For 9 point defects in crystals that contain selenium, the maximum shift of a host atom and gap between filled and empty levels were calculated with PBE+D3(BJ) using SIESTA, and the values are given below.

\begin{tabular}{lrrrr}
\hline
crystal & crystal structure & defect & max. shift of a host atom (Å) & gap between filled and empty levels (eV) \\
\hline
Se & P3\_121 & H interstitial, −1\% biaxial strain in the (0001) plane, cell of 28 atoms & 0.32 & 0.000 \\
Hg3Te2Se & P3m1 & H interstitial, cell of 25 atoms & 1.05 & 0.000 \\
Bi3SbTe4Se2 & R3m & Se vacancy (site 2 of 2), cell of 29 atoms & 0.18 & 0.255 \\
Sn2Se3S & P3m1 & S-on-Se antisite (site 1 of 3), cell of 24 atoms & 0.05 & 0.406 \\
Cd5HgSeS5 & P3m1 & S vacancy (site 2 of 5), cell of 35 atoms & 1.17 & 0.848 \\
GeAsSe & – & Se-on-Ge antisite (site 1 of 2), sheet, cell of 24 atoms & 0.52 & 0.860 \\
Zn6SeS5 & P3m1 & Se interstitial, cell of 37 atoms & 1.14 & 1.110 \\
Zn3SeS2 & C222\_1 & Se-on-S antisite (site 2 of 2), cell of 24 atoms & 0.09 & 1.944 \\
Mg3HgSeS3 & Pm & Se vacancy, cell of 31 atoms & 0.93 & 2.037 \\
\hline
\end{tabular}

The maximum shift of a host atom ranges from 0.05 Å for the S-on-Se antisite in Sn2Se3S to 1.17 Å for the S vacancy in Cd5HgSeS5. The maximum shift of a host atom does not follow the gap between filled and empty levels in any clear way here. The mean maximum shift of a host atom is 1.05 Å for the 3 crystals that contain mercury and 0.38 Å for all others. The gap between filled and empty levels of the S vacancy in Cd5HgSeS5, 0.848 eV, is close to that of the Se-on-Ge antisite in GeAsSe, 0.860 eV. The maximum shift of a host atom, however, is 1.17 Å for the S vacancy in Cd5HgSeS5 and 0.52 Å for the Se-on-Ge antisite in GeAsSe.